Calculated substitution energy and density of states near the Fermi level for point defects in crystals that contain gold

This section reports calculated values of the substitution energy and density of states near the Fermi level for 11 point defects in crystals that contain gold. All calculations were carried out in VASP at the r2SCAN level.

```
crystal	crystal structure	defect	substitution energy (eV)	DOS within 0.4 eV of the Fermi level (states/eV per atom)
In4Co7Au	P2/m	Zn-doped, cell of 24 atoms	-0.544	0.649
SrGa2Au2	Cmme	Ge-doped, cell of 30 atoms	0.211	0.396
Ba3Zn2Au2P4	P-3m1	Ag-doped, cell of 44 atoms	0.385	0.083
Nb3Au2	I4/mmm	Pt-doped, cell of 25 atoms	-0.716	0.649
Cu5Au3Sn8	P2/m	In-doped, cell of 32 atoms	-0.251	0.325
TiAu	P4/nmm	Ag-doped, cell of 32 atoms	0.814	0.532
AgAu3	I4/mmm	In-doped, cell of 32 atoms	-0.435	0.270
CuAu	P4/mmm	Ag-doped, cell of 32 atoms	0.252	0.261
CaCdAu2	Heusler	Ag-doped, cell of 32 atoms	0.646	0.355
RbIn2Au4	I4/mcm	Cs-doped, cell of 28 atoms	0.219	0.326
In3Au4Sn3	P3m1	Ag-doped, cell of 30 atoms	0.640	0.349
```

For the crystals considered here, the density of states near the Fermi level and the substitution energy vary largely independently of each other. All defects considered are neutral. Their energies refer to atoms exchanged with the pure elements.